## Calculated volume per atom and density for crystals that contain indium

This brief covers 20 crystals that contain indium. Their volume per atom and density were calculated with PET-OMAD-S, run in UPET 0.3.1. The mean atomic mass is not a calculated result but follows from the formula. Some of these crystals exist only on paper, and calculations like these do not show which of them can be made.

| crystal | volume per atom (Å³) | density (g/cm³) | mean atomic mass (u) |
|---|---|---|---|
| InIrBi (half-Heusler) | 22.712 | 12.575 | 172.01 |
| In2Au3Sn (C2/m) | 20.786 | 12.506 | 156.54 |
| In3Au2Sn (R3m) | 23.633 | 10.037 | 142.85 |
| InSbTe2Se (Imm2) | 28.378 | 6.680 | 114.15 |
| In4SbAsP2 (Pm) | 28.270 | 5.271 | 89.74 |
| In4SbP3 (Amm2) | 27.528 | 5.082 | 84.25 |
| In2Ni3Se2 (R-3m) | 16.581 | 8.064 | 80.52 |
| Al2In4Sb2AsP3 (Cm) | 26.641 | 4.803 | 77.05 |
| AlIn4SbP4 (I-4) | 25.737 | 4.722 | 73.19 |
| Ga3InAs3P (Pm) | 23.306 | 5.163 | 72.47 |
| InSi (I-4m2) | 20.749 | 5.718 | 71.45 |
| In2PN (P-4m2) | 20.033 | 5.691 | 68.66 |
| Al2Ga2InAs5 (R3m) | 23.879 | 4.748 | 68.28 |
| InBSbN (P3m1) | 17.039 | 6.369 | 65.35 |
| Al2Ga3InAs4P2 (P1) | 22.706 | 4.507 | 61.63 |
| Al2In3AsP2N2 (Pm) | 19.364 | 4.830 | 56.33 |
| Al3In (I4/mmm) | 18.646 | 4.359 | 48.94 |
| AlGa3In2N6 (Cm) | 12.530 | 6.072 | 45.82 |
| InB2P3 (Imm2) | 15.055 | 4.216 | 38.23 |
| Al3Ga2InN6 (Cm) | 11.533 | 5.030 | 34.94 |

The largest volume per atom belongs to InSbTe2Se and the smallest volume per atom to Al3Ga2InN6. On the whole, the volume per atom rises with the mean atomic mass. Compare In2Ni3Se2 with Al2Ga3InAs4P2: the mean atomic mass is 80.52 u against 61.63 u, so higher for In2Ni3Se2, while the volume per atom of In2Ni3Se2 is smaller, 16.581 Å³ against 22.706 Å³. The mean volume per atom is 16.100 Å³ over the 5 crystals that contain nitrogen and 22.974 Å³ over the remainder.